Calculated values of the density, volume per atom and formation energy are reported for 10 crystals of three elements. All calculations were performed with SevenNet at the SevenNet-0 level.

| crystal | structure | density (g/cm³) | volume per atom (Å³) | formation energy (eV/atom) |
|---|---|---|---|---|
| MnFe3Ni4 | I4/mmm | 8.3 | 11.5 | -0.02 |
| Zn3Te2Se | I-4m2 | 5.3 | 27.5 | -0.55 |
| HfSnO4 | Pnc2 | 8.1 | 12.4 | -2.62 |
| AlInO3 | R3c | 6.0 | 10.6 | -2.25 |
| Ti3WSi8 | Amm2 | 5.3 | 14.3 | -0.45 |
| Hf3NbO8 | Amm2 | 9.3 | 11.2 | -3.21 |
| CuBiO2 | P2_1/m | 7.5 | 16.9 | -0.96 |
| Fe2Co3Ni | Cm | 8.8 | 10.9 | -0.01 |
| ZrV2N3 | I4/mmm | 6.5 | 10.1 | -1.16 |
| Na2Cu4S3 | C2/m | 4.4 | 16.7 | -0.52 |

With -0.01 eV/atom, the formation energy of Fe2Co3Ni is the highest in the set. The lowest formation energy, -3.21 eV/atom, is calculated for Hf3NbO8. The formation energies are not ordered in any evident manner by the volumes per atom. When the crystals are divided according to whether they contain oxygen, mean formation energies of -2.26 eV/atom (for the 4 that do) and -0.45 eV/atom (for the others) are obtained.